Tabulated are calculated distance to the site's neighbours, substitution energy and change in volume per atom (PBEsol, GPAW 26.7.0) for 8 point defects in crystals that contain silicon.

| crystal | crystal structure | defect | mean distance to neighbours (Å) | substitution energy (eV) | change in volume (%) |
|---|---|---|---|---|---|
| Si3GeO8 | C2/m | N-doped, cell of 36 atoms | 1.8347 | 4.5 | 0.565 |
| Si3Ge | Cmcm | Co-doped, cell of 32 atoms | 2.2207 | 1.5 | -1.335 |
| HfSiC2 | R3m | Al-doped, cell of 48 atoms | 2.0685 | 0.7 | 0.422 |
| SiGe | Pmma | Al-doped, cell of 32 atoms | 2.4444 | 0.5 | 0.769 |
| Si7Ge3 | R3m | Sn-doped, cell of 30 atoms | 2.5478 | 0.4 | 1.534 |
| Si3Ge2 | R-3m | P-doped, cell of 30 atoms | 2.3693 | 0.3 | -0.820 |
| Si2Ge3Sn | Cm | Al-doped, cell of 24 atoms | 2.4518 | 0.0 | -1.848 |
| CoNiPdSi6 | P3m1 | Pt-doped, cell of 36 atoms | 2.4736 | -0.1 | 1.713 |

A larger distance to the site's neighbours tends to go with a lower substitution energy. One departure: Sn-doped Si7Ge3 exceeds Al-doped Si2Ge3Sn in distance to the site's neighbours (2.5478 Å against 2.4518 Å), while its substitution energy of 0.4 eV is higher than the 0.0 eV of Al-doped Si2Ge3Sn. Sn-doped Si7Ge3 has the largest distance to the site's neighbours (2.5478 Å), N-doped Si3GeO8 the smallest (1.8347 Å).